Computed values of work function and density of states near the Fermi level: films with (10-10) faces that contain platinum

The table lists work function and density of states near the Fermi level for 10 films with (10-10) faces that contain platinum, calculated with PBE in VASP 6.6.1.

| crystal | crystal structure | film | work function (eV) | DOS within 0.2 eV of the Fermi level (states/eV per atom) |
|---|---|---|---|---|
| LaInPt(10-10) | P-62m | 20.2 Å | 2.9 | 0.764 |
| Pt3PbSb2(10-10) | – | 11 Å, Pb at the surface | 3.9 | 0.472 |
| Al6CuPt2(10-10) | P-3m1 | 10.8 Å | 4.3 | 0.412 |
| NiPtTe2(10-10) | P-3m1 | 7.2 Å | 4.5 | 0.578 |
| MnPtTe2(10-10) | P-3m1 | 7.4 Å | 4.7 | 0.381 |
| FePt(10-10) | R-3m | 4.7 Å | 4.9 | 0.958 |
| PtTe2(10-10) | CdI2 type | 7.0 Å | 4.9 | 0.228 |
| NiCu3Pt2(10-10) | P-3m1 | 7.0 Å | 5.0 | 0.845 |
| CuPt(10-10) | R-3m | 6.3 Å | 5.1 | 0.847 |
| Pt2B(10-10) | P6_3/mmc | 5.1 Å | 5.6 | 0.468 |

The largest work function in the table belongs to Pt2B(10-10) (5.6 eV), the smallest work function to LaInPt(10-10) (2.9 eV). Between work function and density of states near the Fermi level there is no evident correlation here.